**Calculated longitudinal speed of sound and Poisson's ratio of crystals of space group Imm2**

Calculations with PET-OMat-S in UPET provide the longitudinal speed of sound and Poisson's ratio of the 17 crystals of space group Imm2 shown in the table below. The column of mean atomic mass is obtained from the formula of each crystal rather than from the calculations.

| crystal | mean atomic mass (u) | longitudinal speed of sound (km/s) | Poisson's ratio |
|---|---|---|---|
| Co2Ni2PdSi10 | 41.50 | 6.3 | 0.377 |
| TaNbWC3 | 82.29 | 6.7 | 0.260 |
| TaVN2 | 64.98 | 7.6 | 0.224 |
| CuAuSn2 | 124.48 | 3.4 | 0.336 |
| Al3P2N | 26.15 | 8.3 | 0.263 |
| MgZnHg3Te5 | 132.95 | 2.9 | 0.316 |
| CoNiPt | 104.24 | 4.6 | 0.272 |
| V2CrRh5 | 83.55 | 5.8 | 0.293 |
| HfTi2CN2 | 52.37 | 7.6 | 0.234 |
| FeCoNi | 57.82 | 5.5 | 0.320 |
| ZrHf2CN2 | 81.37 | 6.3 | 0.236 |
| AlWN2 | 59.71 | 6.6 | 0.284 |
| V3Ir4W | 138.19 | 5.1 | 0.334 |
| Co3Re | 90.75 | 5.5 | 0.298 |
| CoRhRu | 87.64 | 5.9 | 0.225 |
| ZnCd2Hg2S5 | 85.17 | 3.8 | 0.346 |
| FeNi2Pt2 | 112.68 | 4.5 | 0.315 |

Within this set, the highest longitudinal speed of sound belongs to Al3P2N (8.3 km/s), while the lowest longitudinal speed of sound is found for MgZnHg3Te5 (2.9 km/s). A higher longitudinal speed of sound is, for the most part, accompanied by a lower mean atomic mass.

TaNbWC3 departs from this trend. Its longitudinal speed of sound is higher than that of FeCoNi (6.7 km/s against 5.5 km/s), yet its mean atomic mass is higher (82.29 u against 57.82 u). The 5 crystals that contain nitrogen have a mean longitudinal speed of sound of 7.3 km/s, compared with 5.0 km/s for the remainder.